## The change in volume per atom and distance to the site's neighbours of point defects in crystals that contain tin

For this comparison I took 8 point defects in crystals that contain tin and calculated their change in volume per atom and distance to the site's neighbours with HISS, using the unnamed plane-wave code.

| crystal | crystal structure | defect | change in volume (%) | mean distance to neighbours (Å) |
|---|---|---|---|---|
| SrSnO3 | Imma | 4.17% S | 3.181 | 2.348 |
| V3Sn | Pm-3n | 16.7% Mo | 1.680 | 2.849 |
| Nb3Sn | Pm-3n | Ga-doped, cell of 32 atoms | −0.889 | 2.869 |
| Zn2Sn2Sb3As | C2 | Pb-doped, cell of 32 atoms | 0.570 | 2.818 |
| CdSnAs2 | I-42d | In-doped, cell of 32 atoms | −0.036 | 2.614 |
| SnPb3Se4 | Pmn2_1 | Ge-doped, cell of 32 atoms | −0.599 | 3.011 |
| Au5Sn | R32 | Zr-doped, cell of 24 atoms | −0.368 | 2.918 |
| CdSiSnO5 | C2/c | Al-doped, cell of 32 atoms | 1.214 | 1.742 |

- The changes in volume per atom range from −0.889 % for Ga-doped Nb3Sn up to 3.181 % for SrSnO3 with 4.17% S.
- Crystals with a larger distance to the site's neighbours mostly turn out to have a smaller change in volume per atom.
- The rule does not hold for V3Sn with 16.7% Mo compared with In-doped CdSnAs2. Its distance to the site's neighbours is larger (2.849 Å versus 2.614 Å), but its change in volume per atom is larger (1.680 % versus −0.036 %).
- Nearly equal distances to the site's neighbours need not mean similar changes in volume per atom. V3Sn with 16.7% Mo has 2.849 Å and 1.680 %, Ga-doped Nb3Sn has 2.869 Å and −0.889 %.